## Calculated Young's modulus, elastic constant C33, Debye temperature and density of crystals of space group R-3

The table below lists the Young's modulus, elastic constant C33, Debye temperature and density of 15 crystals of space group R-3, all calculated with SevenNet-l3i5 in SevenNet.

| crystal | Young's modulus (GPa) | C33 (GPa) | elastic Debye temperature (K) | density (g/cm³) |
|---|---|---|---|---|
| Ca2LaRuO6 | 136 | 166.6 | 451 | 4.80 |
| CaSc2SnO6 | 166 | 199.1 | 546 | 4.21 |
| La3Pd2 | 11 | 45.0 | 78 | 7.38 |
| Li8GeO6 | 142 | 165.8 | 714 | 2.96 |
| Al3InO6 | 250 | 291.6 | 700 | 4.67 |
| Ba6Na2BiSbO12 | 99 | 137.9 | 324 | 5.96 |
| CdPtCl6 | 30 | 48.5 | 184 | 4.60 |
| ZnIn2GeO6 | 152 | 189.5 | 436 | 6.61 |
| Lu3AlO6 | 196 | 221.1 | 424 | 8.62 |
| Li2NbBiO6 | 164 | 181.3 | 486 | 5.83 |
| Li2NbVO6 | 197 | 234.7 | 665 | 4.08 |
| Mg6WTeO12 | 150 | 183.6 | 518 | 4.72 |
| Ti2SnPbO6 | 82 | 120.8 | 316 | 5.45 |
| ScInO3 | 173 | 215.7 | 495 | 5.47 |
| ScAl3O6 | 265 | 303.0 | 824 | 3.66 |

The highest density in the table belongs to Lu3AlO6 (8.62 g/cm³), the lowest to Li8GeO6 (2.96 g/cm³). The Debye temperature tends to run against the density. Crystals whose density is higher mostly show a lower Debye temperature, though not in every case. The tendency does not hold for Li2NbBiO6 and CdPtCl6. Here the crystal with the higher density, Li2NbBiO6 (5.83 g/cm³ against 4.60 g/cm³), has the higher Debye temperature: 486 K against 184 K. Compare Al3InO6 and CdPtCl6, whose density values, 4.67 g/cm³ and 4.60 g/cm³, nearly coincide. The Debye temperature is 700 K for Al3InO6 and 184 K for CdPtCl6, a clear difference.